## Crystals that contain tellurium: calculated minimum direct gaps

Using PBE0 in PySCF, we computed the minimum direct gaps of 12 crystals that contain tellurium. The table summarizes what came out. Structural relaxation was done separately, with r2SCAN, ahead of the calculations reported here. Note for newcomers: the mean atomic mass column comes from the chemical formula, not from the calculations.

| crystal | structure | mean atomic mass (u) | minimum direct gap (eV) |
|---|---|---|---|
| SnTe | rock salt | 123.16 | 0.869 |
| SnPb2Te2Se | P-3m1 | 144.55 | 1.062 |
| SnPb3Te4 | P4/mmm | 156.34 | 1.286 |
| Sc2GeTe4 | I-4m2 | 96.13 | 1.373 |
| GaAgTe2 | I-42d | 108.20 | 1.535 |
| Ge2TeS | Cm | 76.23 | 1.650 |
| Pb3Te2Se | P-3m1 | 159.30 | 1.660 |
| PbTe | rock salt | 167.40 | 1.775 |
| LaTeCl | P4/nmm | 100.65 | 1.800 |
| CdTe | zinc blende | 120.00 | 1.945 |
| LaCuTeO | P4/nmm | 86.51 | 2.907 |
| CsAu3Te2 | P-3m1 | 163.17 | 3.546 |

The minimum direct gap spans a range from 0.869 eV for SnTe up to 3.546 eV for CsAu3Te2. There is no clear connection here between mean atomic mass and minimum direct gap. Group the rows into the 3 crystals that contain tin and the rest. The first group has a mean minimum direct gap of 1.072 eV, the second a mean of 2.021 eV.